# Crystals with the cubic perovskite structure: band gaps

The table lists the calculated band gaps of 15 crystals with the cubic perovskite structure, obtained with LDA in FLEUR MaX-R8.1. The calculations use structures relaxed earlier with r2SCAN. The column for mean atomic mass reflects the formula alone, not the calculations.

```
crystal,mean atomic mass (u),band gap (eV)
CsPbBr3,116.0,1.52
KPbBr3,97.2,1.50
BaPbO3,78.5,0.00
BaTaO3,73.3,0.00
KPbCl3,70.5,1.87
NbPbO3,69.6,0.00
PbZrO3,69.3,2.26
AlBiO3,56.8,1.51
LaCuO3,50.1,0.00
BaTiO3,46.6,1.73
SrNbO3,45.7,0.00
KCdF3,41.7,2.78
SrVO3,37.3,0.00
CaGeO3,32.1,0.83
VAlO3,25.2,0.00
```

Band gap and mean atomic mass are not clearly related in these crystals. The mean band gap is 2.05 eV for the 3 crystals that contain potassium and 0.65 eV for the remainder.